### A computational survey of density and volume per atom in crystals that contain sulfur

Calculated values of the density and volume per atom are presented for 12 crystals that contain sulfur. The calculations were carried out with the unnamed code at the PBE level. Unlike the other columns, the mean atomic mass is determined by the formula and not by calculation.

\begin{tabular}{lrrr}
\hline
crystal & density (g/cm³) & volume per atom (Å³) & mean atomic mass (u) \\
\hline
BeAu2S2 (P4/mmm) & 8.4 & 18.54 & 93.41 \\
Cd7S (I-43m) & 7.2 & 23.64 & 102.37 \\
CsTaS2 (P-6m2) & 7.0 & 22.47 & 94.50 \\
Hf3S5 (Cmcm) & 6.5 & 22.37 & 86.97 \\
Hf3SnS4 (P3m1) & 6.4 & 25.28 & 97.80 \\
Cd2S (CdI2 type) & 6.3 & 22.57 & 85.63 \\
CsHfS2 (P-6m2) & 6.3 & 24.77 & 93.88 \\
Ag2PdS2 (I-4m2) & 5.9 & 21.77 & 77.26 \\
MoS (zinc blende) & 5.6 & 18.97 & 64.00 \\
MoS2 (fluorite) & 5.1 & 17.54 & 53.36 \\
Zn5CdS6 (P31m) & 4.2 & 21.05 & 52.64 \\
BeS5 (P6/mmm) & 2.5 & 18.92 & 28.22 \\
\hline
\end{tabular}

A higher mean atomic mass is, for the most part, accompanied by a larger volume per atom. Comparing BeAu2S2 with Ag2PdS2 illustrates a departure from the trend. With a mean atomic mass of 93.41 u against 77.26 u, BeAu2S2 might be expected to follow the pattern, yet its volume per atom of 18.54 Å³ is smaller than the 21.77 Å³ found for Ag2PdS2. BeAu2S2 and CsHfS2 have nearly the same mean atomic mass (93.41 u and 93.88 u) but clearly different values of the volume per atom (18.54 Å³ and 24.77 Å³).